Calculated outward shift of the neighbours and density of states near the Fermi level for a set of sulfur vacancies

We report outward shift of the neighbours and density of states near the Fermi level of 14 sulfur vacancies, all computed with PBE+D3(BJ) using the unnamed plane-wave code.

```
crystal     crystal structure                                                                defect  mean outward shift of neighbours (Å)  DOS within 0.4 eV of the Fermi level (states/eV per atom)
HfSnSe2S2                P2/m  S vacancy, +0.5% biaxial strain in the (100) plane, cell of 23 atoms                                  0.36                                                        0.2
ReMo3S8                  Imm2                             S vacancy (site 4 of 4), cell of 23 atoms                                  0.05                                                        0.2
VWMo2S8                  Imm2                             S vacancy (site 2 of 4), cell of 23 atoms                                  0.07                                                        0.2
NbW3S8                   Pmm2                             S vacancy (site 3 of 4), cell of 23 atoms                                 −0.05                                                        0.2
TaMoSe2S2               P-6m2                                           S vacancy, cell of 23 atoms                                  0.16                                                        0.3
Pt3Se4S2                 P3m1                             S vacancy (site 2 of 2), cell of 35 atoms                                  0.03                                                        0.3
HfNbSnS6                 P3m1                             S vacancy (site 1 of 6), cell of 35 atoms                                 −0.04                                                        0.3
PtSeS                    P3m1                             S vacancy (site 4 of 4), cell of 35 atoms                                 −0.01                                                        0.3
TaWMo2S8                 Imm2                             S vacancy (site 2 of 4), cell of 23 atoms                                 −0.02                                                        0.3
TaPt3Se6S2                 Pm                            S vacancy (next to 3 Pt), cell of 35 atoms                                 −0.01                                                        0.3
Hf2Te2SeS                  Cm                             S vacancy (site 1 of 2), cell of 23 atoms                                  0.05                                                        0.4
Nb3SnS8                  Imm2                             S vacancy (site 3 of 4), cell of 23 atoms                                  0.18                                                        0.4
TaWS4                      Cm                             S vacancy (site 1 of 4), cell of 35 atoms                                  0.06                                                        0.4
V2W2Te3S5                  Cm                             S vacancy (site 2 of 5), cell of 23 atoms                                  0.10                                                        0.5
```

The outward shift of the neighbours is largest for the S vacancy in HfSnSe2S2, at 0.36 Å, and smallest for the S vacancy in NbW3S8, at −0.05 Å. The outward shift of the neighbours appears unrelated to the density of states near the Fermi level within this set. Averaged over the 3 crystals that contain tin, the outward shift of the neighbours is 0.17 Å. The remaining crystals average 0.04 Å.